Here you will find 6 crystals of space group Cc that contain selenium together with their lattice parameter b and lattice parameter c. Every value comes from an HSE06 calculation run in VASP.

<table>
<tr><th>crystal</th><th>b (Å)</th><th>c (Å)</th></tr>
<tr><td>Al2TeSeS</td><td>10.16</td><td>7.188</td></tr>
<tr><td>AlGaTeSeS</td><td>10.19</td><td>7.250</td></tr>
<tr><td>Ga2TeSeS</td><td>10.23</td><td>7.228</td></tr>
<tr><td>Ga2Se3</td><td>11.85</td><td>6.698</td></tr>
<tr><td>Ga2Te2Se</td><td>12.48</td><td>7.188</td></tr>
<tr><td>InCdAgSe3</td><td>12.95</td><td>7.509</td></tr>
</table>

The lattice parameter c spans from 6.698 Å for Ga2Se3 up to 7.509 Å for InCdAgSe3. For these crystals, lattice parameter c and lattice parameter b vary largely independently of each other. Not all of these crystals are necessarily makeable, and calculations like these cannot settle that. Some exist only on paper.